For 18 crystals of three elements, the table gives the bulk modulus and Young's modulus. These values come from calculations with PET-OMat-S, carried out in UPET.

```
crystal	structure	bulk modulus (GPa)	Young's modulus (GPa)
ZrSbH3	Cmcm	74.34	41.33
V2CdC2	P4mm	89.84	60.20
ScTaSn2	Pmn2_1	95.87	76.18
Ge4Sn5C	Imm2	51.87	80.16
CoPdSn2	P-3m1	109.03	112.15
Al2GaP3	P3m1	79.75	120.60
ZrMnO3	R3c	159.52	171.63
Co2Ni4P3	Amm2	208.82	172.73
TiV3Cr8	P-4m2	203.67	180.89
Ta2CuRu	P4mm	205.69	197.62
Ta3VO8	Cmmm	182.04	214.48
FeNi2Pd	P4/mmm	167.53	215.36
AlCo2Ir	Immm	190.22	217.73
Mn3Co2Ni7	Pmmm	165.65	219.56
YIn3N4	Cmmm	169.63	219.80
Al3RhIr2	P4/mmm	214.47	263.50
SrHfN2	R-3m	151.20	265.92
Mn4BC	Pbcm	249.11	276.34
```

The highest bulk modulus in the table belongs to Mn4BC, at 249.11 GPa, and the lowest to Ge4Sn5C, at 51.87 GPa. The Young's modulus and the bulk modulus tend to move together. A higher Young's modulus usually comes with a higher bulk modulus, but not in every case.

One exception is SrHfN2 compared with Co2Ni4P3. Although the Young's modulus of SrHfN2 is higher, at 265.92 GPa against 172.73 GPa, its bulk modulus of 151.20 GPa is lower than the 208.82 GPa of Co2Ni4P3. Averaged over the 3 crystals that contain tin, the bulk modulus comes to 85.59 GPa. For the remaining crystals the mean is 167.43 GPa.